### Computed band gap on the k-point mesh, maximum atomic spin moment and formation energy for crystals that contain oxygen

We calculated the band gap on the k-point mesh, maximum atomic spin moment and formation energy of 6 crystals that contain oxygen with PBE+U, using VASP 6.6.1, and collected the results in the table. Zero stands for any gap under 0.1 eV.

| crystal | gap on the k-point mesh (eV) | max. spin moment of an atom (μB) | formation energy (eV/atom) |
|---|---|---|---|
| MnGaFeO4 (Imma) | 1.59 | 4.54 | −2.023 |
| Cs2MnCo2O4 (Cc) | 1.76 | 4.52 | −1.458 |
| Rb2K2Co3O5 (P-1) | 1.47 | 2.61 | −1.353 |
| Ba2Sr3Cr5O15 (P4mm) | 0.00 | 2.36 | −2.546 |
| CrNiSiO5 (C2/c) | 0.58 | 2.23 | −2.254 |
| VRhO3 (R3c) | 1.04 | 1.88 | −1.845 |

Start with the extremes: the maximum atomic spin moment is largest for MnGaFeO4, at 4.54 μB, and smallest for VRhO3, at 1.88 μB. In most cases a crystal with a larger maximum atomic spin moment than another also has a larger band gap on the k-point mesh. Not every pair follows this. For Ba2Sr3Cr5O15 and VRhO3 the maximum atomic spin moment is 2.36 μB and 1.88 μB, and the band gap on the k-point mesh is 0.00 eV and 1.04 eV, so Ba2Sr3Cr5O15 has the larger maximum atomic spin moment but the smaller band gap on the k-point mesh.